**Density of states near the Fermi level and distance to the site's neighbours for a set of point defects in crystals that contain hafnium**

Each row is one of 15 point defects in crystals that contain hafnium. The columns give the density of states near the Fermi level and distance to the site's neighbours. These are calculated values, obtained with PBE in the unnamed code.

| crystal | crystal structure | defect | DOS within 0.4 eV of the Fermi level (states/eV per atom) | mean distance to neighbours (Å) |
|---|---|---|---|---|
| Hf6NiSb2 | P-62m | Ge-doped, cell of 27 atoms | 0.661 | 2.91 |
| HfSi | Pnma | 25% Nb | 0.372 | 2.71 |
| HfTiSi4 | C2/m | 6.25% Al | 0.256 | 2.70 |
| ZrHfAl4C5 | R3m | Cl-doped, cell of 33 atoms | 0.111 | 2.69 |
| HfTaSe4 | – | 6.25% Cl, sheet | 0.286 | 2.67 |
| HfTiSi2 | P2_1/m | Mn-doped, cell of 32 atoms | 0.423 | 2.63 |
| HfTi4N5 | R-3m | 20% S | 0.507 | 2.58 |
| Zr4HfTiN6 | Cm | 8.33% Se | 0.342 | 2.51 |
| Hf3NbC4 | R-3m | S-doped, cell of 32 atoms | 0.226 | 2.47 |
| HfMoC2 | P-3m1 | Na-doped, cell of 36 atoms | 0.389 | 2.44 |
| HfWN2 | P-6m2 | Cl-doped, cell of 36 atoms | 0.271 | 2.38 |
| HfN | rock salt | Nb-doped, cell of 54 atoms | 0.299 | 2.31 |
| HfTi2WO8 | Cmm2 | Bi-doped, cell of 24 atoms | 0.319 | 2.30 |
| Hf2TiNb3N6 | P3m1 | 4.17% O | 0.326 | 2.27 |
| ZrHfCrN3 | P3m1 | Mo-doped, cell of 36 atoms | 0.319 | 2.21 |

The distance to the site's neighbours does not follow the density of states near the Fermi level in any clear way in these data. For the 3 crystals that contain carbon, the density of states near the Fermi level averages 0.242 states/eV per atom. For the remaining crystals it averages 0.365 states/eV per atom.